The effective hole mass and minimum direct gap of crystals that contain tantalum from calculation

Gathered in the table are 9 crystals that contain tantalum, together with their effective hole mass and minimum direct gap as calculated with the unnamed code using PBE.

| crystal | hole mass (mₑ) | minimum direct gap (eV) |
|---|---|---|
| Cs4TaBiCl12 (R-3m) | 3.328 | 1.21 |
| Na2Ta2S3O3 (R3) | 0.776 | 1.35 |
| KTaBi2O6 (P4mm) | 1.270 | 1.80 |
| KSc2TaO6 (P4mm) | 1.902 | 1.99 |
| TaPb2BiO6 (Amm2) | 0.687 | 2.06 |
| Sc2TaNbO8 (Cmmm) | 2.167 | 2.31 |
| Ba2NaTa3O10 (P4/mmm) | 1.676 | 2.52 |
| Li2TaAsO6 (R-3) | 2.553 | 3.12 |
| Li7TaO6 (R3) | 1.175 | 4.67 |

The minimum direct gap spans the range from 1.21 eV for Cs4TaBiCl12 to 4.67 eV for Li7TaO6. Within this table, the minimum direct gap and the effective hole mass show no clear relation to each other. The 3 crystals that contain bismuth have a mean minimum direct gap of 1.69 eV, compared with 2.66 eV for the remainder.